Fermi velocity and density of states near the Fermi level across crystals of three elements

The values below are calculated with LDA in VASP and cover the Fermi velocity and density of states near the Fermi level of 17 crystals of three elements. The structures come from a prior relaxation with PBE. Only the mean atomic mass derives from the formula itself, not from the calculations.

```
crystal  structure  mean Fermi velocity (×10⁵ m/s)  mean atomic mass (u)  DOS within 0.2 eV of the Fermi level (states/eV per atom)
MnCo2Ni       Pmm2                             1.6                  57.9                                                        1.7
CoNi2Pd      F-43m                             1.9                  70.7                                                        1.6
Fe2CoNi     P4/mmm                             2.1                  57.3                                                        1.3
Fe2CoNi       Imm2                             2.3                  57.3                                                        1.2
TiAl2Ni     I4/mmm                             2.0                  40.1                                                        1.1
TaWN2         P3m1                             2.7                  98.2                                                        0.8
Ti2ZnPt       P4mm                             3.1                  89.0                                                        0.6
Ca2ZnPt       Amm2                             4.8                  85.2                                                        0.6
HfMoN2       P-6m2                             4.6                  75.6                                                        0.4
RbMnTe2      I-4m2                             3.6                  98.9                                                        0.4
HfWN2        P-6m2                             5.9                  97.6                                                        0.4
TaMoN2       P-3m1                             6.1                  76.2                                                        0.4
InAuSn2      P-3m1                             9.0                 137.3                                                        0.4
ZrHfN2      P4/mmm                             9.9                  74.4                                                        0.3
TiMoN2       P-3m1                             3.6                  43.0                                                        0.3
ZrTaC2      P4/mmm                             7.3                  74.0                                                        0.3
KNaAu2      P4/mmm                             6.5                 114.0                                                        0.2
```

ZrHfN2 has the highest Fermi velocity in the table (9.9 ×10⁵ m/s), and MnCo2Ni has the lowest Fermi velocity (1.6 ×10⁵ m/s). The density of states near the Fermi level mostly decreases as the Fermi velocity increases: a higher Fermi velocity usually comes with a lower density of states near the Fermi level. TaMoN2 departs from this trend: its Fermi velocity is higher than that of TiMoN2 (6.1 ×10⁵ m/s against 3.6 ×10⁵ m/s), yet its density of states near the Fermi level is higher (0.4 states/eV per atom against 0.3 states/eV per atom). For the 5 crystals that contain nickel, we find a mean Fermi velocity of 2.0 ×10⁵ m/s. The remaining crystals average 5.6 ×10⁵ m/s.